The following table contains calculated values of volume per atom and density for 12 crystals with the hcp structure. The calculations were carried out in the unnamed plane-wave code with RPBE.

| crystal | volume per atom (Å³) | density (g/cm³) |
|---|---|---|
| Ir | 14.8 | 21.62 |
| Ge | 19.8 | 6.08 |
| Y | 34.2 | 4.32 |
| Ca | 44.7 | 1.49 |
| Sn | 28.6 | 6.90 |
| Cu | 12.4 | 8.50 |
| Mn | 11.1 | 8.24 |
| Ga | 19.8 | 5.84 |
| Os | 14.4 | 21.89 |
| Zr | 23.9 | 6.33 |
| La | 39.9 | 5.78 |
| Zn | 15.6 | 6.98 |

For Os, the density is highest in the table, at 21.89 g/cm³. For Ca, it is lowest, at 1.49 g/cm³. A larger volume per atom mostly goes with a lower density in this table, but not in every case. Not all crystals follow the trend, as Sn and Ga show. The volume per atom is larger for Sn (28.6 Å³ versus 19.8 Å³), but the density of Sn, 6.90 g/cm³, is higher than that of Ga, 5.84 g/cm³. For Sn, each atom takes up more room than in Ga, yet the density is higher. This is because the mean atomic mass of Sn, 118.71 u, is greater than that of Ga, 69.72 u. A second case of this kind is given by Ir and Mn. The volume per atom is 14.8 Å³ for Ir and 11.1 Å³ for Mn, so it is larger for Ir. The density, however, is 21.62 g/cm³ for Ir and 8.24 g/cm³ for Mn, which means that it is higher for Ir. A larger volume per atom is found for Ir than for Mn, and still Ir has the higher density. The heavier atoms account for this: an average of 192.22 u in Ir, against 54.94 u in Mn.